## Calculated density, effective hole mass, minimum direct gap and mean nearest-neighbour distance of crystals that contain tellurium

The table below lists the density, effective hole mass, minimum direct gap and mean nearest-neighbour distance I have calculated so far for 15 crystals that contain tellurium, using PBEsol in VASP 6.6.1.

| crystal | density (g/cm³) | hole mass (mₑ) | minimum direct gap (eV) | mean nearest-neighbour distance (Å) |
|---|---|---|---|---|
| Mg3Te2Se (P-6m2) | 4.63 | 0.38 | 1.046 | 2.87 |
| MgTe (P6_3mc) | 3.78 | 0.45 | 2.364 | 2.79 |
| Mg4Cd4Te7Se (P3m1) | 4.78 | 0.29 | 1.120 | 2.74 |
| Mg6Te5Se (P3m1) | 3.72 | 0.48 | 1.953 | 2.73 |
| MgCd4Te3Se2 (Imm2) | 5.34 | 0.20 | 0.772 | 2.72 |
| MgCd4Te3Se2 (I-4m2) | 5.40 | 0.19 | 0.709 | 2.71 |
| BeCd4Te5 (R3m) | 5.73 | 0.19 | 0.879 | 2.70 |
| ZnCd2Te3 (Cmc2_1) | 5.82 | 0.18 | 0.784 | 2.69 |
| ZnCd3Te3Se (R3m) | 5.77 | 0.14 | 0.362 | 2.68 |
| Zn3Cd2Te4Se (R3m) | 5.74 | 0.21 | 0.519 | 2.63 |
| Al5Sb3Te3 (Pmm2) | 4.37 | 0.58 | 0.812 | 2.63 |
| Mg3HgTe2SeS (P3m1) | 4.58 | 0.21 | 0.506 | 2.60 |
| Zn5Te4Se (I-4m2) | 5.68 | 0.19 | 1.089 | 2.58 |
| Zn4Te3Se (P3m1) | 5.65 | 0.21 | 0.609 | 2.56 |
| Sr2TeSeO6 (Pm) | 5.05 | 0.83 | 2.692 | 1.96 |

Broadly, a crystal with a higher density has a smaller effective hole mass in these results. The trend fails for Zn3Cd2Te4Se and MgCd4Te3Se2 (I-4m2). Zn3Cd2Te4Se leads in density, 5.74 g/cm³ to 5.40 g/cm³, and yet its effective hole mass of 0.21 mₑ is larger than the 0.19 mₑ of MgCd4Te3Se2 (I-4m2). I see a further case with Sr2TeSeO6 and MgTe: Sr2TeSeO6 has the higher density (5.05 g/cm³, compared with 3.78 g/cm³ for MgTe), but its effective hole mass is larger, at 0.83 mₑ against 0.45 mₑ. Averaged over the 5 crystals that contain zinc, the density is 5.73 g/cm³. For the rest it is 4.74 g/cm³.